Density, band gap and volume per atom for crystals of two elements

Listed here are 6 crystals of two elements with their density, band gap and volume per atom. All values were calculated with r2SCAN0 in the unnamed plane-wave code.

| crystal | structure | density (g/cm³) | band gap (eV) | volume per atom (Å³) |
|---|---|---|---|---|
| NiO | rock salt | 6.83 | 4.88 | 9.1 |
| CdS | wurtzite | 4.78 | 3.17 | 25.1 |
| MoS2 | R3m | 5.00 | 2.09 | 17.7 |
| ZrSe2 | CdI2 type | 5.38 | 1.84 | 25.6 |
| CsBr | CsCl type | 4.38 | 6.74 | 40.3 |
| KI | rock salt | 3.13 | 5.99 | 44.1 |

Among these crystals, the largest volume per atom belongs to KI, at 44.1 Å³, and the smallest to NiO, at 9.1 Å³. Where the volume per atom is larger, the density is in most cases lower. One case against the tendency: ZrSe2, with a larger volume per atom than CdS (25.6 Å³ against 25.1 Å³), has a density of 5.38 g/cm³, which is higher than the 4.78 g/cm³ of CdS. With a mean atomic mass of 83.1 u, against 72.2 u for CdS, ZrSe2 ends up denser even though each of its atoms occupies more volume.